We calculated the minimum direct gap, ionisation energy and electron affinity of 6 films with (001) faces with PBE+D3(BJ), using VASP. The table shows the results. The calculations used crystal structures that had been relaxed beforehand with PBEsol.

| crystal | crystal structure | film | minimum direct gap (eV) | ionisation energy (eV) | electron affinity (eV) |
|---|---|---|---|---|---|
| SnO2(001) | rutile | 8.0 Å | 0.548 | 6.35 | 5.8 |
| SrMgO2(001) | Pnma | 5.4 Å | 3.012 | 5.45 | 2.8 |
| KCl(001) | rock salt | 9.4 Å | 5.016 | 6.21 | 1.2 |
| Ge(001) | diamond | 21.3 Å, H-capped | 0.498 | 4.38 | 3.9 |
| SiGeSn(001) | C2/m | 10.6 Å, H-capped | 0.876 | 4.67 | 3.8 |
| ZnO(001) | rock salt | 6.4 Å | 2.276 | 5.03 | 4.3 |

As a tendency, the electron affinity decreases as the minimum direct gap increases, so crystals with a larger minimum direct gap mostly show a smaller electron affinity. SnO2(001) and Ge(001) break the pattern. The minimum direct gap is 0.548 eV for SnO2(001) and 0.498 eV for Ge(001), yet the electron affinity of SnO2(001), 5.8 eV, is larger than the 3.9 eV of Ge(001). Among these crystals, the minimum direct gap is largest for KCl(001) (5.016 eV) and smallest for Ge(001) (0.498 eV).